### Calculated mean nearest-neighbour distance and band gap of crystals that contain zinc

Below are the mean nearest-neighbour distance and band gap of 11 crystals that contain zinc. All values were calculated at the PBEsol level with the unnamed code.

| crystal | mean nearest-neighbour distance (Å) | band gap (eV) |
|---|---|---|
| Zn2CdTe2Se (Cm) | 2.54 | 0.701 |
| ZrZnCu2Se4 (I-42m) | 2.42 | 0.776 |
| Zn5CdO6 (R32) | 1.98 | 0.538 |
| ZnGaIn3CdO8 (R3m) | 2.06 | 1.185 |
| Mg5ZnS6 (P4/mmm) | 2.55 | 1.243 |
| SrZn2P2 (P-3m1) | 2.55 | 0.710 |
| MgZn2S3 (Cmc2_1) | 2.34 | 2.451 |
| LaZnAuBi2 (P3m1) | 2.83 | 0.000 |
| Zn2PHO5 (P-1) | 1.52 | 3.354 |
| Zn7CdO8 (Amm2) | 1.98 | 0.386 |
| ZnCd2Te3 (Cc) | 2.69 | 0.798 |

The mean nearest-neighbour distance ranges from 1.52 Å for Zn2PHO5 to 2.83 Å for LaZnAuBi2. Within this table, knowing the band gap of a crystal tells one little about its mean nearest-neighbour distance.